Using Quantum ESPRESSO and revPBE, we calculated the band gaps for 13 crystals of two elements, and the table shows the results. The crystal structures were relaxed beforehand with PBEsol, a different method from the one used for these values. Unlike the other properties, the mean atomic mass needs no calculation beyond simple arithmetic, since it comes straight from the formula.

| crystal | band gap (eV) | mean atomic mass (u) |
|---|---|---|
| ZnO (P4_2/mnm) | 0.94 | 41 |
| SnO2 (P3_121) | 1.92 | 50 |
| CdO (P4_2/mnm) | 0.00 | 64 |
| MnPt (P4/mmm) | 0.00 | 125 |
| In2O3 (R-3c) | 1.30 | 56 |
| WB2 (R-3m) | 0.00 | 68 |
| InN (wurtzite) | 0.00 | 64 |
| Si3Sn (Imm2) | 0.20 | 51 |
| TaW (P2_1/m) | 0.00 | 182 |
| SiO2 (P4_12_12) | 5.86 | 20 |
| Si3N4 (I-43d) | 4.18 | 20 |
| NiO (Cmc2_1) | 0.00 | 37 |
| ZnO (rock salt) | 1.03 | 41 |

Split the table in two. The 3 crystals that contain silicon average 3.41 eV in band gap, the others 0.52 eV. The mean atomic mass generally moves against the band gap. Crystals with a larger band gap mostly show a lower mean atomic mass, even if not all of them do. Compare In2O3 with NiO. In2O3 has a larger band gap, 1.30 eV against 0.00 eV, and still its mean atomic mass, at 56 u, is higher than that of NiO, at 37 u. Measured band gaps are usually larger than those calculated with revPBE.